The table below lists the electron affinity and band gap of 7 films with (11-20) faces, all calculated with PBEsol in VASP. The structures were not relaxed with the same method: that step was done earlier with PBE.

<table>
<tr><th>crystal</th><th>crystal structure</th><th>film</th><th>electron affinity (eV)</th><th>band gap (eV)</th></tr>
<tr><td>Al2In3P5(11-20)</td><td>R3m</td><td>8.2 Å</td><td>4.07</td><td>1.42</td></tr>
<tr><td>Hg2SeS(11-20)</td><td>P3m1</td><td>8.7 Å</td><td>4.80</td><td>0.85</td></tr>
<tr><td>AlGa2As3(11-20)</td><td>P3m1</td><td>6.1 Å</td><td>4.87</td><td>0.30</td></tr>
<tr><td>LaLuO3(11-20)</td><td>P3m1</td><td>3.8 Å</td><td>1.63</td><td>3.02</td></tr>
<tr><td>Cd2TeSe(11-20)</td><td>P3m1</td><td>6.8 Å</td><td>4.02</td><td>1.64</td></tr>
<tr><td>AlInSbAs(11-20)</td><td>R3m</td><td>6.5 Å</td><td>4.77</td><td>0.21</td></tr>
<tr><td>ScZnInO4(11-20)</td><td>R3m</td><td>8.6 Å</td><td>3.73</td><td>1.71</td></tr>
</table>

Here the band gap and the electron affinity tend to move in opposite directions. Not every pair follows this. Although Hg2SeS(11-20) has a larger band gap than AlInSbAs(11-20) (0.85 eV against 0.21 eV), its electron affinity is larger (4.80 eV against 4.77 eV).